## Calculated values of formation energy, mean nearest-neighbour distance and elastic constant C11 for crystals of space group R3c

The formation energy, mean nearest-neighbour distance and elastic constant C11 of 15 crystals of space group R3c were computed at the MACE-MPA-0 level with MACE 0.3.16. The table below gives the results.

```
crystal   formation energy (eV/atom)  mean nearest-neighbour distance (Å)  C11 (GPa)
CuSiO3                       -1.7122                               1.8356      428.0
ScGaO3                       -2.8042                               1.9761      303.6
YGaO3                        -2.8029                               2.0253      278.6
GdGaO3                       -2.7747                               2.0331      278.3
ScInO3                       -2.6797                               2.0953      274.4
CuSnO3                       -1.2582                               2.0638      236.8
RuBiO3                       -1.1020                               2.1424      211.5
NaNbO3                       -2.5857                               2.0153      179.6
AlInC3N6                     -0.2838                               1.3897      140.0
GaInS3                       -0.4885                               2.4075       97.2
Ag3PO3                       -0.9192                               1.9385       91.9
TaAgS3                       -0.5204                               2.3926       73.3
AlBiSe3                      -0.4992                               2.6465       72.9
LiTaS3                       -0.9309                               2.3727       68.2
ZnSiTe3                       0.0022                               2.6606       50.8
```

Crystals with a higher elastic constant C11 mostly had a lower formation energy. AlInC3N6 (elastic constant C11 140.0 GPa, formation energy -0.2838 eV/atom) and LiTaS3 (elastic constant C11 68.2 GPa, formation energy -0.9309 eV/atom) did not fit: the crystal with the higher elastic constant C11 had the higher formation energy.